Computed volume per atom and density of crystals of three elements

The table lists the volume per atom and density of 14 crystals of three elements. All values were calculated with PET-MAD-S 1.6 in UPET.

| crystal | volume per atom (Å³) | density (g/cm³) |
|---|---|---|
| NaInS2 (R-3m) | 21.1 | 3.98 |
| MgAgF3 (cubic perovskite) | 11.9 | 5.27 |
| Mg3Te2Se (Imm2) | 31.1 | 3.63 |
| BC2N (P222_1) | 5.9 | 3.46 |
| AlInCu (Fmmm) | 16.9 | 6.72 |
| HfTi3Se8 (C2/m) | 22.8 | 5.78 |
| Sr2SeO (R-3m) | 23.2 | 4.83 |
| In3BP4 (P-43m) | 21.4 | 4.65 |
| ZrTiO4 (Cmmm) | 11.6 | 4.84 |
| VRuO4 (Cmmm) | 10.0 | 5.97 |
| Si2GeN4 (I-42d) | 10.1 | 4.36 |
| Zn3Se2S (P3m1) | 21.7 | 4.93 |
| VWN2 (Imm2) | 9.4 | 11.64 |
| Si3Ge2C (Imm2) | 16.9 | 3.96 |

The largest volume per atom belongs to Mg3Te2Se (31.1 Å³). The smallest volume per atom belongs to BC2N (5.9 Å³). Knowing the volume per atom of a crystal here does not help predict its density. The density follows from two numbers: the mean atomic mass and the volume per atom. Divide the mass in u by the volume in Å³. Then multiply by 1.6605 to get g/cm³. For the 4 crystals that contain selenium, the volume per atom averages 24.7 Å³. For the remaining crystals it averages 13.5 Å³.